Calculated minimum direct gaps for crystals that contain oxygen

The workflow computed minimum direct gaps for 19 crystals that contain oxygen. It used LDA as the method and CP2K as the program. The results are collected in the following table. The calculations start from structures that had already been relaxed with HSE06. The mean atomic mass is fixed by the composition. The calculations play no part in it.

| crystal | structure | mean atomic mass (u) | minimum direct gap (eV) |
|---|---|---|---|
| Pb3O4 | Pbam | 98 | 1.4 |
| Bi2SO2 | Pnnm | 96 | 1.0 |
| InBiO3 | R3c | 74 | 3.2 |
| LaBiO4 | C2/c | 69 | 1.1 |
| Bi2SeO6 | Ccce | 66 | 2.1 |
| BiFeO3 | R3c | 63 | 1.0 |
| La2ScInO6 | R-3 | 53 | 4.5 |
| La2ScInO6 | P2_1/c | 53 | 3.5 |
| La2AlInO6 | R-3 | 52 | 4.2 |
| SnO2 | Pbcn | 50 | 1.2 |
| La2ScAlO6 | C2/m | 45 | 3.9 |
| ScInO3 | Pmn2_1 | 42 | 2.4 |
| YScO3 | Pmn2_1 | 36 | 2.1 |
| ScGaO3 | Pmn2_1 | 33 | 2.9 |
| Na2InH4IO4 | P4/nmm | 30 | 3.0 |
| ScTiO3 | Pmn2_1 | 28 | 0.4 |
| ScVO4 | I4_1/a | 27 | 2.5 |
| MgNiO3 | R-3 | 26 | 1.2 |
| Na2InH4BrO4 | P4/nmm | 26 | 3.2 |

Knowing the minimum direct gap of a crystal in this table says little about its mean atomic mass.